## Crystals that contain oxygen: densities of states near the Fermi level

Listed: densities of states near the Fermi level of 13 crystals that contain oxygen, computed with PBEsol in SIESTA. Relaxation of the structures was done earlier, with r2SCAN, a different method. Mean atomic masses are taken from the formulas, not from the calculations.

```
crystal,structure,mean atomic mass (u),DOS within 0.2 eV of the Fermi level (states/eV per atom)
Sr3Cd2O5,Immm,57,0.09
MgIn2O4,I4/mmm,45,0.14
Mo2O3,R-3c,48,0.16
SrCaNb2O6,Fm-3m,41,0.23
MgCuO2,Cmme,30,0.26
Sr2NbFeO6,P4/mmm,42,0.27
LaTiO3,cubic perovskite,47,0.41
LaFeO3,cubic perovskite,49,0.44
YFeO3,P6_3/mmc,39,0.50
NbVO4,I-4m2,35,0.57
BaHfFe2O6,P4/mmm,52,0.63
CdCu4O5,I-4m2,45,0.99
BaSrRu2O6,P4/mmm,52,1.08
```

No clear relation between the density of states near the Fermi level and the mean atomic mass is seen in this table.